**Electron affinity and ionisation energy across films with (100) faces**

Here are 12 films with (100) faces with their electron affinity and ionisation energy. The values come from LDA calculations run in GPAW 26.7.0. Structural relaxation was done separately, with PBEsol, before any of these values were calculated.

```
crystal         crystal structure                     film  electron affinity (eV)  ionisation energy (eV)
SiO2(100)                  rutile                   10.5 Å                   4.144                   8.722
Pb3Te2S(100)               I4/mmm                   11.1 Å                   4.468                   4.495
HfO2(100)                P4_2/nmc                    8.9 Å                   2.213                   5.429
NaHS(100)                       –  11 Å, Na at the surface                   2.409                   5.174
AlGa2P3(100)                 Imm2                    7.7 Å                   4.510                   5.685
LiGaO2(100)                Pna2_1                    5.4 Å                   2.857                   6.303
In3Sb2As(100)               I-4m2                    4.5 Å                   4.191                   4.985
Ga2InP3(100)                I-4m2                    3.9 Å                   3.989                   5.494
ZnCl2(100)                 Pna2_1                   12.8 Å                   4.288                   7.323
Na2AgH3S3(100)                  –  11 Å, Ag at the surface                   4.434                   5.927
Ga2AsP(100)                 P-4m2                   17.7 Å                   4.420                   5.216
Al2BSbAs2(100)               Imm2                    5.8 Å                   5.125                   5.165
```

The highest ionisation energy here belongs to SiO2(100), at 8.722 eV. The lowest ionisation energy belongs to Pb3Te2S(100), at 4.495 eV. Comparing the ionisation energy with the electron affinity across the table, there is no clear pattern.

A similar ionisation energy doesn't mean a similar electron affinity here. NaHS(100) and Al2BSbAs2(100) have 5.174 eV and 5.165 eV, but 2.409 eV and 5.125 eV. Averaged over the 3 crystals that contain oxygen, the ionisation energy is 6.818 eV, compared with 5.496 eV for the others.